**Calculated mean nearest-neighbour distance and surface energy of films that contain zirconium**

Each row gives the calculated mean nearest-neighbour distance and surface energy for one of 19 films that contain zirconium. The calculations used MACE-MPA-0+D3(BJ), run in MACE.

```
crystal         crystal structure    film  mean nearest-neighbour distance (Å)  surface energy (J/m²)
ZrSiO4(101)                I4_1/a  12.9 Å                                 1.73                   1.74
ZrSnO4(001)              I4_1/amd   3.4 Å                                 1.84                   1.60
ZrGeO4(100)                  Cmmm  13.1 Å                                 1.92                   1.00
ZrTiO4(100)                  C2/m  15.4 Å                                 1.98                   1.27
ZrZnO3(11-20)                 R3c  10.6 Å                                 1.99                   1.45
ZrHfO4(010)                P2_1/m   7.2 Å                                 2.03                   1.28
Li2ZrO3(010)                 C2/c  13.6 Å                                 2.04                   2.54
ZrTiPb2O6(010)               Amm2  12.0 Å                                 2.05                   1.01
Sr2ZrTiO6(100)               I4/m  11.4 Å                                 2.06                   1.26
ZrO2(100)                P4_2/nmc   9.1 Å                                 2.08                   1.64
Sr2ZrHfO6(100)               I4/m   5.8 Å                                 2.10                   1.26
BaSrZr2O6(100)              I-42m   5.9 Å                                 2.12                   1.15
Sr2ZrSnO6(100)               I4/m   8.7 Å                                 2.13                   1.42
BaZrO3(100)                I4/mcm   6.0 Å                                 2.14                   1.18
ZrS2(100)                  Pca2_1  12.8 Å                                 2.48                   1.26
ZrHfSe4(100)                I-4m2   5.3 Å                                 2.54                   0.37
ZrPtSi(001)                  Pnma   3.8 Å                                 2.55                   2.71
ZrSiSe(101)                P4/nmm  13.2 Å                                 2.65                   1.70
ZrPdSn(110)          half-Heusler   8.9 Å                                 2.71                   1.88
```

The surface energy and the mean nearest-neighbour distance show no evident connection here.